My calculations with revPBE in GPAW 26.7.0 gave the maximum atomic spin moments of the 9 crystals of four elements shown in the table. The atomic positions and cell shapes come from a relaxation that I had done before with PBE. I added the mean atomic mass for comparison. It is taken from the formula and is not an output of the calculations.

```
crystal             max. spin moment of an atom (μB)  mean atomic mass (u)
Mn2NiAuBi2 (R3m)                                4.02                130.58
TaFePb2O6 (Fm-3m)                               4.01                 74.72
Ba2TaMnO6 (P4/mmm)                              3.62                 60.65
MnFeNi9Pt (P4mm)                                3.29                 69.51
Ba2ZrFeO6 (Fm-3m)                               3.19                 51.77
TiV2WO8 (P2/m)                                  1.37                 38.47
AlCdCoRu (P4mm)                                 0.92                 74.85
Co2Ni2PtSi3 (Pm)                                0.87                 64.32
TaOsBi2O8 (I-4)                                 0.49                 76.43
```

At the top of the range for maximum atomic spin moment is Mn2NiAuBi2 with 4.02 μB, and at the bottom is TaOsBi2O8 with 0.49 μB. I could not find any clear relation between the maximum atomic spin moment and the mean atomic mass in this table.